Computed density, Fermi velocity and density of states at the Fermi level of crystals that contain tin

We calculated the density, Fermi velocity and density of states at the Fermi level of 6 crystals that contain tin. The method was r2SCAN, and the program was the unnamed code. The results are in the table.

```
crystal            density (g/cm³)  mean Fermi velocity (×10⁵ m/s)  DOS at the Fermi level (states/eV per atom)
AuSn (NiAs type)             11.40                           11.85                                        0.313
Ni2AuSn (Heusler)            12.47                            7.19                                        0.496
Ni2AgSn (Heusler)             9.96                            6.67                                        0.528
Ni2PdSn (Heusler)            10.35                            6.18                                        0.555
HgSnPb2 (Cm)                 10.62                           10.25                                        0.498
Ni2CuSn (Heusler)             9.61                            6.56                                        0.517
```

A higher Fermi velocity generally went with a lower density of states at the Fermi level. This was a tendency, not a strict rule. Ni2AgSn went against this. Its Fermi velocity was higher than that of Ni2CuSn (6.67 ×10⁵ m/s against 6.56 ×10⁵ m/s). Yet its density of states at the Fermi level was higher: 0.528 states/eV per atom against 0.517 states/eV per atom.